For 14 crystals that contain rubidium, the band gap and mean nearest-neighbour distance were calculated with r2SCAN+rVV10 in VASP. The results follow. Calculations of this kind do not show whether all of these crystals can be made. Some exist only on paper.

| crystal | band gap (eV) | mean nearest-neighbour distance (Å) |
|---|---|---|
| Rb2PtC2 (P-3m1) | 1.183 | 2.1507 |
| RbNaTa2O6 (Amm2) | 2.626 | 2.1386 |
| Rb3AuO (Pm-3m) | 0.194 | 2.9583 |
| RbOs2C6 (Fd-3m) | 0.000 | 2.1874 |
| RbKW2O6 (Fm-3m) | 0.000 | 2.1345 |
| Rb2S (antifluorite) | 2.278 | 3.3415 |
| RbBi2 (cubic Laves) | 0.000 | 3.5839 |
| Rb2Al2Sb2O7 (P-3m1) | 3.847 | 1.9751 |
| Rb2SnBr6 (Fm-3m) | 1.539 | 2.8637 |
| Rb2CaH2Cl2 (P4/mmm) | 4.165 | 2.6764 |
| RbOs2O6 (Fd-3m) | 0.000 | 2.0462 |
| RbWO3 (cubic perovskite) | 0.000 | 2.1461 |
| RbLi4La (P6/mmm) | 0.000 | 3.3119 |
| RbI (rock salt) | 4.414 | 3.6588 |

No crystal in the table exceeds the mean nearest-neighbour distance of RbI, which is 3.6588 Å. None falls below that of Rb2Al2Sb2O7, which is 1.9751 Å. Knowing the mean nearest-neighbour distance of a crystal in this table says little about its band gap. RbNaTa2O6 and RbKW2O6 have nearly the same mean nearest-neighbour distance, 2.1386 Å and 2.1345 Å, but clearly different band gaps, 2.626 eV and 0.000 eV.